Comparison of point defects in crystals that contain aluminium by calculated maximum gap near the Fermi level and maximum atomic spin moment

The table reports maximum gap near the Fermi level and maximum atomic spin moment for 10 point defects in crystals that contain aluminium. These values were not measured but calculated, with PBEsol in GPAW. The calculations were carried out on structures that had already been relaxed with r2SCAN.

| crystal | crystal structure | defect | max. gap near the Fermi level (eV) | max. spin moment of an atom (μB) |
|---|---|---|---|---|
| ScAl2GaN4 | Pm | N interstitial, cell of 33 atoms | 1.7 | 0.1 |
| Al4As3P | P-43m | Pb-doped, cell of 32 atoms | 0.8 | 0.1 |
| Al3GaP4 | Cm | Ga-on-P antisite (site 2 of 4), cell of 32 atoms | 0.5 | 0.3 |
| AlCuO2 | R-3m | Au-doped, cell of 28 atoms | 1.0 | 0.8 |
| Al3Ga2In3N8 | Pm | 6.25% C | 0.8 | 0.2 |
| Al2BP3 | P3m1 | B vacancy, cell of 23 atoms | 0.6 | 0.2 |
| ScAlN2 | Cm | Ti-doped, cell of 24 atoms | 2.6 | 0.4 |
| Al2O3 | R-3 | P-doped, cell of 40 atoms | 2.7 | 0.3 |
| AlGa3O6 | R3 | Zn-doped, cell of 40 atoms | 3.2 | 0.1 |
| AlInAs2 | Cm | Ti-doped, cell of 24 atoms | 0.8 | 0.7 |

Averaged over the 4 crystals that contain gallium, the maximum atomic spin moment is 0.2 μB. For the other crystals, the average is 0.4 μB. The maximum atomic spin moment and the maximum gap near the Fermi level do not appear to be related in any systematic way here.